The formation energy, net spin moment per atom and degree of spin polarisation near the Fermi level below were calculated for 9 crystals of space group P4mm with PBE, using GPAW. Mean atomic masses are fixed by the formulas and need no calculation.

| crystal | formation energy (eV/atom) | net moment per atom (μB) | degree of spin polarisation (%) | mean atomic mass (u) |
|---|---|---|---|---|
| MnPdPt2 | -0.1505 | 1.0 | 11.2 | 137.9 |
| SrCaCr2Bi4 | -0.1846 | 1.0 | 56.7 | 133.5 |
| Fe2CoNi2Pt5 | -0.1474 | 1.1 | 50.7 | 126.3 |
| AlCoAgPt | -0.1489 | 0.3 | 55.7 | 97.2 |
| Co2NiAg | 0.1948 | 1.0 | 65.7 | 71.1 |
| AlCoRuGe | -0.3846 | 0.1 | 13.0 | 64.9 |
| FeCo3Ni3Pd | 0.0058 | 1.3 | 70.9 | 64.4 |
| TiFeCoNi | -0.1757 | 0.8 | 60.0 | 55.3 |
| FeCoSiGe | -0.1936 | 0.1 | 16.8 | 53.9 |

For MnPdPt2 and AlCoAgPt, formation energy is nearly equal (-0.1505 eV/atom against -0.1489 eV/atom), while net spin moment per atom differs clearly (1.0 μB against 0.3 μB). The net spin moment per atom is mostly larger where the formation energy is higher. Against this tendency, the formation energy of AlCoAgPt exceeds that of SrCaCr2Bi4 (-0.1489 eV/atom against -0.1846 eV/atom), while its net spin moment per atom is smaller: 0.3 μB against 1.0 μB. Mean net spin moment per atom: 1.1 μB for the 4 crystals that contain nickel, 0.5 μB for the rest.